Listed below are 7 crystals that contain tellurium together with their volume per atom and band gap. These values were obtained from calculations with HSE06+D3 performed in VASP.

| crystal | volume per atom (Å³) | band gap (eV) |
|---|---|---|
| TeCO (R3m) | 30.219 | 4.0 |
| TeH2C10O2F4 (P-1) | 12.803 | 3.7 |
| Te2C (Pa-3) | 39.701 | 2.1 |
| W2TeSe2S (P3m1) | 20.673 | 1.1 |
| GaTe (R-3m) | 30.969 | 0.9 |
| Sc2Te2S (R-3m) | 26.158 | 0.6 |
| Ga2Bi2Te3S3 (Pm) | 26.888 | 0.5 |

The volume per atom was largest for Te2C, at 39.701 Å³, and smallest for TeH2C10O2F4, at 12.803 Å³. For these crystals, the volume per atom was not a useful guide to the band gap, as the two showed no clear relation.